Single layers and their band gap and mean nearest-neighbour distance

Below are 8 single layers. For each, the band gap and mean nearest-neighbour distance are given. The values come from RPBE calculations in SIESTA 5.4.2.

| crystal | band gap (eV) | mean nearest-neighbour distance (Å) |
|---|---|---|
| HfSnSe2S2 | 0.00 | 2.5993 |
| CrRe2MoO12 | 0.00 | 1.7898 |
| ZrSiSnC | 0.00 | 2.1900 |
| CrReO6 | 0.00 | 1.7716 |
| Ge | 0.00 | 2.4339 |
| Hf2Sn2TeSe4S3 | 0.25 | 2.6178 |
| HfSeS | 0.99 | 2.6231 |
| WTeS | 1.31 | 2.5426 |

- The mean nearest-neighbour distance is largest for HfSeS, 2.6231 Å, and smallest for CrReO6, 1.7716 Å.
- In most cases a larger band gap goes with a larger mean nearest-neighbour distance. This is a tendency, not a law.
- An exception: WTeS has a larger band gap than Hf2Sn2TeSe4S3 (1.31 eV against 0.25 eV). Its mean nearest-neighbour distance is smaller all the same (2.5426 Å against 2.6178 Å).